For 13 crystals that contain germanium we list here the band gaps, which were obtained from calculations with PBE, carried out in SIESTA 5.4.2. The crystal structures used here had been relaxed beforehand with rev-vdW-DF2. Of the quantities in the table, only the mean atomic mass is not a calculated result, being given by the formula of each crystal. With PBE, the calculated band gaps usually fall below the measured values.

```
crystal      structure  band gap (eV)  mean atomic mass (u)
SnGeSiC            R3m           0.00                    58
Si4Ge3Pb2C3       P3m1           0.00                    65
Si4GeSn2C5        P3m1           0.00                    40
GaGe2SbTe5        P3m1           0.00                   108
Zr2Si4Ge3C3       P3m1           0.00                    46
ZnGeO2          P4/nmm           0.00                    43
Ge2Bi2Te5          R3m           0.24                   133
GeBiSb3S7         P3m1           0.41                    73
Ge2IN           Pmn2_1           0.72                    72
Ge2SeS          P2_1/m           0.92                    64
Sc2Ge2S5         P-3m1           0.93                    44
GePb7O8             Cm           1.03                   103
MgGeO2            P4mm           1.45                    32
```

With respect to mean atomic mass, Si4Ge3Pb2C3 and Ge2SeS are almost alike, at 65 u and 64 u, yet the band gap is 0.00 eV for the one and 0.92 eV for the other. The mean atomic mass and the band gap of these crystals do not appear to be related in any clear way.